Calculations with r2SCAN in the unnamed plane-wave code gave the mean nearest-neighbour distance and electronic permittivity of 7 crystals that contain nitrogen. The table shows the results.

| crystal | structure | mean nearest-neighbour distance (Å) | electronic relative permittivity |
|---|---|---|---|
| Y2Sc3AlIn2N8 | Pmm2 | 2.247 | 8.23 |
| ZrZnN2 | P3m1 | 2.035 | 7.94 |
| InAlN2 | P-4m2 | 1.975 | 5.67 |
| Al2Ga4PN5 | C2 | 1.969 | 6.00 |
| Ti2N2O | Cmc2_1 | 1.847 | 5.52 |
| SiGe3Sn2N8 | Pm | 1.832 | 5.20 |
| ZnCd2C3N6 | C2/m | 1.497 | 4.27 |

The mean nearest-neighbour distance is largest for Y2Sc3AlIn2N8, at 2.247 Å. It is smallest for ZnCd2C3N6, at 1.497 Å. In most cases, a larger mean nearest-neighbour distance comes with a higher electronic permittivity. InAlN2 and Al2Ga4PN5 break the pattern. The mean nearest-neighbour distance is 1.975 Å for InAlN2 and 1.969 Å for Al2Ga4PN5. The electronic permittivity is 5.67 for InAlN2 and 6.00 for Al2Ga4PN5, so that of InAlN2 is lower.